# Computed minimum direct gaps of crystals with the zinc-blende structure

Calculations with PBE in ABINIT provided the minimum direct gaps of the 10 crystals with the zinc-blende structure collected in the following table. Structural relaxation preceded these calculations and was performed with PBEsol. The column for mean atomic mass is derived from the composition of each crystal rather than from the calculations.

| crystal | mean atomic mass (u) | minimum direct gap (eV) |
|---|---|---|
| ZnTe | 96 | 1.33 |
| RuGe | 87 | 0.37 |
| CdS | 72 | 1.13 |
| TiGe | 60 | 0.18 |
| ZnS | 49 | 2.21 |
| BAs | 43 | 3.27 |
| TiC | 30 | 0.41 |
| AlP | 29 | 3.24 |
| AlN | 20 | 4.15 |
| BN | 12 | 8.91 |

In general, the mean atomic mass tends to be lower where the minimum direct gap is larger. ZnTe and TiGe do not follow the tendency. The minimum direct gap is 1.33 eV for ZnTe and 0.18 eV for TiGe, so larger for ZnTe, while the mean atomic mass of ZnTe (96 u) is higher than that of TiGe (60 u). A further exception is found for ZnS and TiC: ZnS has the larger minimum direct gap of the two (2.21 eV against 0.41 eV), yet its mean atomic mass of 49 u is higher than that of TiC (30 u). The values of the minimum direct gap span the interval between 0.18 eV, found for TiGe, and 8.91 eV, found for BN.